This table gives calculated values of band gaps for 13 crystals of space group R32. The calculations were done with LAK in VASP 6.6.1. A separate method, r2SCAN, was used to relax the crystal structures before these calculations were run. The mean atomic mass in the table is not a result of the calculations. It follows directly from the chemical formula.

<table>
<tr><th>crystal</th><th>band gap (eV)</th><th>mean atomic mass (u)</th></tr>
<tr><td>Cu5Sn</td><td>0.00</td><td>72.7</td></tr>
<tr><td>Nb3Ga2W3</td><td>0.00</td><td>121.2</td></tr>
<tr><td>HgPbO3</td><td>0.00</td><td>91.2</td></tr>
<tr><td>Mo3AsP2</td><td>0.00</td><td>70.8</td></tr>
<tr><td>Au5Sn</td><td>0.00</td><td>183.9</td></tr>
<tr><td>ZrNb5N6</td><td>0.00</td><td>53.3</td></tr>
<tr><td>Al2SnPbO6</td><td>0.46</td><td>47.6</td></tr>
<tr><td>SrAl2SnO6</td><td>1.41</td><td>35.6</td></tr>
<tr><td>Sc2TiPbO6</td><td>1.70</td><td>44.1</td></tr>
<tr><td>TaNbAg2O6</td><td>2.01</td><td>58.6</td></tr>
<tr><td>GaInO3</td><td>2.63</td><td>46.5</td></tr>
<tr><td>LaYGa2O6</td><td>4.99</td><td>46.3</td></tr>
<tr><td>AlGaO3</td><td>5.24</td><td>28.9</td></tr>
</table>

Although GaInO3 and LaYGa2O6 are almost level in mean atomic mass (46.5 u against 46.3 u), the band gap of GaInO3 is 2.63 eV and that of LaYGa2O6 is 4.99 eV. As a rule, crystals with a higher mean atomic mass have a smaller band gap, though there are exceptions. Compared with SrAl2SnO6, GaInO3 has the higher mean atomic mass (46.5 u against 35.6 u), yet its band gap of 2.63 eV is larger than the 1.41 eV of SrAl2SnO6. Averaged over the 4 crystals that contain gallium, the band gap is 3.21 eV, compared with 0.62 eV for the remaining crystals.